For this part of the report, 13 point defects in crystals that contain silicon were calculated with PBE in GPAW, and their change in volume per atom and maximum gap near the Fermi level are given in the table.

```json
[
  {"crystal": "SiGe", "crystal structure": "Amm2", "defect": "B-doped, −1.2% biaxial strain in the (100) plane, cell of 32 atoms", "change in volume (%)": -1.417, "max. gap near the Fermi level (eV)": 0.3},
  {"crystal": "Si4SnC5", "crystal structure": "I-4m2", "defect": "Sb-doped, cell of 50 atoms", "change in volume (%)": -0.140, "max. gap near the Fermi level (eV)": 1.2},
  {"crystal": "Si5Ge3", "crystal structure": "Cm", "defect": "Ga-doped, cell of 32 atoms", "change in volume (%)": 0.174, "max. gap near the Fermi level (eV)": 0.5},
  {"crystal": "SiSnC2", "crystal structure": "P3m1", "defect": "Pb-doped, cell of 36 atoms", "change in volume (%)": 0.790, "max. gap near the Fermi level (eV)": 1.2},
  {"crystal": "VCoSi", "crystal structure": "half-Heusler", "defect": "12.5% Ti", "change in volume (%)": 0.985, "max. gap near the Fermi level (eV)": 0.5},
  {"crystal": "Si3Sn2C5", "crystal structure": "P3m1", "defect": "B-doped, cell of 30 atoms", "change in volume (%)": 1.225, "max. gap near the Fermi level (eV)": 1.2},
  {"crystal": "Si5Ge", "crystal structure": "C2/m", "defect": "Sn-doped, cell of 24 atoms", "change in volume (%)": 1.954, "max. gap near the Fermi level (eV)": 0.5},
  {"crystal": "HfSiO4", "crystal structure": "F-43m", "defect": "Ge-doped, cell of 24 atoms", "change in volume (%)": 2.479, "max. gap near the Fermi level (eV)": 4.5},
  {"crystal": "TiSi2SnO8", "crystal structure": "Immm", "defect": "B-doped, cell of 36 atoms", "change in volume (%)": 2.573, "max. gap near the Fermi level (eV)": 1.5},
  {"crystal": "SiGeN2O", "crystal structure": "Cm", "defect": "S-doped, cell of 30 atoms", "change in volume (%)": 2.627, "max. gap near the Fermi level (eV)": 2.3},
  {"crystal": "SiC", "crystal structure": "P6_3mc", "defect": "In-doped, cell of 32 atoms", "change in volume (%)": 3.082, "max. gap near the Fermi level (eV)": 1.7},
  {"crystal": "Si5GeN8", "crystal structure": "I-4", "defect": "In-doped, cell of 28 atoms", "change in volume (%)": 4.457, "max. gap near the Fermi level (eV)": 2.6},
  {"crystal": "SiO2", "crystal structure": "rutile", "defect": "12.5% F", "change in volume (%)": 12.640, "max. gap near the Fermi level (eV)": 3.2}
]
```

SiO2 with 12.5% F had the largest change in volume per atom of all the crystals, 12.640 %, whereas the change in volume per atom of B-doped SiGe was the smallest, −1.417 %. I found that a larger maximum gap near the Fermi level usually went together with a larger change in volume per atom. This did not hold for Sb-doped Si4SnC5 and VCoSi with 12.5% Ti. The maximum gap near the Fermi level of Sb-doped Si4SnC5 was larger, 1.2 eV against 0.5 eV, yet its change in volume per atom was smaller, −0.140 % against 0.985 %. The mean change in volume per atom was 5.080 % for the 4 crystals that contain oxygen and 1.234 % for the remaining ones.